The change in volume per atom and distance to the site's neighbours of 13 point defects in crystals that contain oxygen are listed in the table below. All values were calculated at the MACE-MPA-0 level with MACE 0.3.16.

| crystal | crystal structure | defect | change in volume (%) | mean distance to neighbours (Å) |
|---|---|---|---|---|
| LiNbO3 | R3c | 12.5% K | 5.3 | 2.576 |
| SiO2 | P3_221 | 16.7% Ga | 5.1 | 1.833 |
| MgZn3O4 | P3m1 | 16.7% In | 4.4 | 2.219 |
| Si3SnO8 | Cmmm | B-doped, cell of 24 atoms | 4.3 | 1.822 |
| Cu2O | Pn-3m | Hg-doped, cell of 24 atoms | 4.0 | 2.382 |
| BPO4 | I-4 | Si-doped, cell of 30 atoms | 1.6 | 1.630 |
| Ca3SnO | Pm-3m | 25% Bi | 0.9 | 3.503 |
| La6In2CO | P4/mmm | 3.33% Ba | 0.9 | 2.860 |
| Mg3ZnO4 | P3m1 | Ga-doped, cell of 32 atoms | 0.7 | 1.911 |
| PbSb2S3O3 | Cm | Sn-doped, cell of 27 atoms | 0.4 | 2.121 |
| V2AlO4 | I4_1/amd | Fe-doped, cell of 28 atoms | 0.2 | 2.181 |
| BaSr3Cu2O6 | C2 | 25% Li | 0.0 | 2.103 |
| Ba2I2O | Ibam | 12.5% Se | −2.8 | 3.728 |

The smallest distance to the site's neighbours is obtained for Si-doped BPO4, with 1.630 Å, and the largest for Ba2I2O with 12.5% Se, with 3.728 Å. When the distance to the site's neighbours is compared with the change in volume per atom, no clear pattern emerges.